## Germanium vacancies: maximum shift of a host atom and outward shift of the neighbours

Below are 13 germanium vacancies. For each, maximum shift of a host atom and outward shift of the neighbours were calculated with PBEsol, using GPAW 26.7.0.

| crystal | crystal structure | defect | max. shift of a host atom (Å) | mean outward shift of neighbours (Å) |
|---|---|---|---|---|
| Sr2Al2GaGe | Pmm2 | Ge vacancy, cell of 23 atoms | 0.15 | -0.118 |
| Ge2SeS | – | Ge vacancy (5-fold site), sheet, cell of 35 atoms | 0.16 | 0.045 |
| SiGe7 | R3m | Ge vacancy (site 3 of 3), +1.6% biaxial strain in the (111) plane, cell of 31 atoms | 0.26 | -0.202 |
| SiGe2 | C2/m | Ge vacancy (next to 3 Ge and 1 Si), +0.5% biaxial strain in the (001) plane, cell of 35 atoms | 0.30 | -0.251 |
| SiGe | Cc | Ge vacancy (next to 1 Ge and 3 Si), cell of 35 atoms | 0.32 | -0.262 |
| SiGe3 | Cm | Ge vacancy (site 8 of 9), cell of 35 atoms | 0.36 | -0.298 |
| Ge | I4_1/amd | Ge vacancy, +0.5% biaxial strain in the (001) plane, cell of 31 atoms | 0.38 | -0.382 |
| Si2GeC | Pmm2 | Ge vacancy (site 3 of 3), cell of 31 atoms | 0.48 | -0.416 |
| Si2Ge | Imm2 | Ge vacancy, cell of 29 atoms | 0.58 | -0.381 |
| Si5Ge3 | Cm | Ge vacancy (site 3 of 3), cell of 31 atoms | 1.98 | -0.579 |
| Ge3C | P3m1 | Ge vacancy (site 6 of 6), cell of 31 atoms | 2.07 | -0.017 |
| Si5Ge6Sn | Cm | Ge vacancy (site 4 of 6), cell of 35 atoms | 2.08 | -0.609 |
| Si6Ge5Sn | P3m1 | Ge vacancy (site 4 of 5), cell of 35 atoms | 2.31 | -0.599 |

The maximum shift of a host atom is largest for the Ge vacancy in Si6Ge5Sn (2.31 Å) and smallest for the Ge vacancy in Sr2Al2GaGe (0.15 Å). Crystals with a larger outward shift of the neighbours mostly have a smaller maximum shift of a host atom. The Ge vacancy in Ge3C and the Ge vacancy in SiGe3 break the trend. The outward shift of the neighbours is larger for the Ge vacancy in Ge3C (-0.017 Å) than for the Ge vacancy in SiGe3 (-0.298 Å). The maximum shift of a host atom is larger for the Ge vacancy in Ge3C (2.07 Å) than for the Ge vacancy in SiGe3 (0.36 Å).